The table below lists elastic constant C44, elastic constant C11 and minimum optical phonon frequency for 20 crystals of space group P4/nmm, calculated with SevenNet-l3i5 in SevenNet 0.13.0.

| crystal | C44 (GPa) | C11 (GPa) | min. optical phonon at Γ (cm⁻¹) |
|---|---|---|---|
| Lu2BiN | 16 | 66.70 | 39 |
| LiZrSiAs | 50 | 165.62 | 80 |
| ThNi2P2 | 67 | 247.42 | 67 |
| In2PF | 4 | 71.99 | 11 |
| MgAlSi | 2 | 76.05 | 70 |
| SrAlP | 11 | 74.99 | 52 |
| ZnPbPF | 5 | 112.93 | 20 |
| PdIrGe | 2 | 170.58 | 54 |
| ZrTiC2 | 135 | 429.35 | 143 |
| ZnAlFe2Co4 | 103 | 284.67 | 86 |
| CaGaO | 23 | 137.91 | 71 |
| LiAl2Cu2 | 23 | 47.26 | 56 |
| AgBiTeO | 15 | 106.63 | 20 |
| ZrNbC2 | 126 | 449.59 | 109 |
| CaZn2Ga2 | 13 | 74.15 | 34 |
| ZrWN | 56 | 301.91 | 35 |
| SrZn2Ga2 | 15 | 69.37 | 30 |
| NiIrGe | 17 | 300.64 | 51 |
| ZrAgSiAs | 36 | 151.18 | 55 |
| MgGaN | 30 | 143.56 | 78 |

The minimum optical phonon frequency is highest for ZrTiC2, with 143 cm⁻¹, and lowest for In2PF, with 11 cm⁻¹. Broadly, a higher elastic constant C44 comes with a higher minimum optical phonon frequency in this table, although the pattern is not strict. Compare ZrWN and MgAlSi: elastic constant C44 56 GPa and 2 GPa, minimum optical phonon frequency 35 cm⁻¹ and 70 cm⁻¹. Here the crystal with the higher elastic constant C44 has the lower minimum optical phonon frequency, against the trend. For the 5 entries that contain zirconium, the mean minimum optical phonon frequency is 84 cm⁻¹. The remaining entries give 49 cm⁻¹.